**Volume per atom, density and minimum direct gap across a set of crystals of three elements**

In SIESTA, with vdW-DF-cx, the volume per atom, density and minimum direct gap were calculated for 11 crystals of three elements, and the table reports the results. From the formula alone follows the mean atomic mass, which is therefore not a calculated quantity.

```
crystal           volume per atom (Å³)  density (g/cm³)  minimum direct gap (eV)  mean atomic mass (u)
NaLi4F5 (I4/mmm)                  9.63              2.5                    7.706                 14.57
MgTiO3 (R-3)                     10.41              3.8                    3.640                 24.03
HfSnO4 (R-3m)                    11.12              9.0                    2.584                 60.20
MgZnO2 (Fmm2)                    12.18              4.1                    1.889                 30.42
PbTiO3 (P4mm)                    12.34              8.2                    1.879                 60.61
Y3GaN4 (R-3m)                    13.27              6.1                    1.347                 49.06
MgZn3O4 (Amm2)                   12.03              4.9                    1.287                 35.56
HgPbS2 (R3m)                     30.45              6.4                    1.196                117.98
BiTeCl (P6_3mc)                  32.62              6.3                    1.158                124.01
ZnCdSe2 (P3m1)                   26.02              5.4                    0.800                 83.93
Cd2HgTe3 (I-4m2)                 35.50              6.3                    0.188                134.70
```

Of all entries, NaLi4F5 shows the largest minimum direct gap and Cd2HgTe3 the smallest, with 7.706 eV and 0.188 eV respectively. In general, a larger minimum direct gap goes with a smaller volume per atom in this table. The tendency does not hold for PbTiO3 and MgZn3O4. Of the two, PbTiO3 has the larger minimum direct gap (1.879 eV against 1.287 eV), while its volume per atom is larger: 12.34 Å³ against 12.03 Å³.